Table of density and volume per atom for crystals that contain platinum

Calculated density and volume per atom of 19 crystals that contain platinum (r2SCAN, GPAW). The mean atomic mass column comes from the formula alone.

| crystal | structure | mean atomic mass (u) | density (g/cm³) | volume per atom (Å³) |
|---|---|---|---|---|
| LiY2Pt | Heusler | 95 | 7.2 | 21.82 |
| Pd2Pt6Si7Ge | Pm | 103 | 11.2 | 15.27 |
| LaPt2B2C | I4/mmm | 94 | 11.5 | 13.54 |
| ZrPt | Cmcm | 143 | 12.4 | 19.16 |
| ZnPtO3 | Cmcm | 62 | 10.0 | 10.26 |
| Pd3PtSi4 | R3 | 78 | 8.9 | 14.62 |
| ZnPtSn2 | P-3m1 | 124 | 9.8 | 21.01 |
| CoNiPt2Ge4 | Pm | 100 | 11.3 | 14.71 |
| Ga3In5Pt4 | P-43m | 130 | 10.7 | 20.25 |
| Pd2Pt3RuSi3 | Amm2 | 109 | 12.5 | 14.53 |
| PtSi4 | Ccce | 61 | 6.6 | 15.37 |
| Co3PtSi2Ge2 | Pm | 72 | 9.1 | 13.09 |
| Ag3Pt | Cu3Au type | 130 | 12.9 | 16.72 |
| LaGa2Pt3 | P6/mmm | 144 | 13.0 | 18.37 |
| InCuPt | half-Heusler | 124 | 11.7 | 17.64 |
| NiPt3Si3Ge | Pm | 100 | 11.3 | 14.72 |
| PtRu | P4/mmm | 148 | 17.0 | 14.43 |
| MgPt | P2_13 | 110 | 11.3 | 16.12 |
| Pt4SiPb3 | Pm | 179 | 14.4 | 20.59 |

At 17.0 g/cm³, the density of PtRu is the highest density in the table. At 6.6 g/cm³, that of PtSi4 is the lowest density. A higher density tends to go with a higher mean atomic mass, with some exceptions.

LaPt2B2C is an exception: its density is higher than that of ZnPtSn2 (11.5 g/cm³ against 9.8 g/cm³), yet its mean atomic mass is lower (94 u against 124 u). Although its atoms are heavier, ZnPtSn2 is the less dense of the two. Its volume per atom, 21.01 Å³ against 13.54 Å³ for LaPt2B2C, accounts for this.

These calculations do not show whether all of these crystals can be made. Some exist only on paper.